### Results for crystals of space group I4/mcm: band gap and volume per atom

For this sheet I ran PBE calculations in Quantum ESPRESSO 7.5 on 7 crystals of space group I4/mcm. The table gives the resulting band gap and volume per atom.

| crystal | band gap (eV) | volume per atom (Å³) |
|---|---|---|
| MgHfO3 | 2.1 | 12.412 |
| Nb5Ge3 | 0.0 | 16.962 |
| Ba3HfO5 | 2.7 | 19.258 |
| AlTlCl4 | 3.6 | 26.983 |
| KSn2Cl5 | 3.0 | 29.479 |
| KSn2Br5 | 2.4 | 33.671 |
| KSn2I5 | 1.5 | 40.717 |

I find the largest volume per atom for KSn2I5 (40.717 Å³) and the smallest for MgHfO3 (12.412 Å³). I looked for a connection between the band gap and the volume per atom but see none that is clear. Of the crystals in the table, 3 contain potassium. Their mean volume per atom is 34.622 Å³, against 18.904 Å³ for the remaining ones. In the series KSn2Cl5 29.479 Å³, KSn2Br5 33.671 Å³, KSn2I5 40.717 Å³, one element moves down its group and the volume per atom increases every time.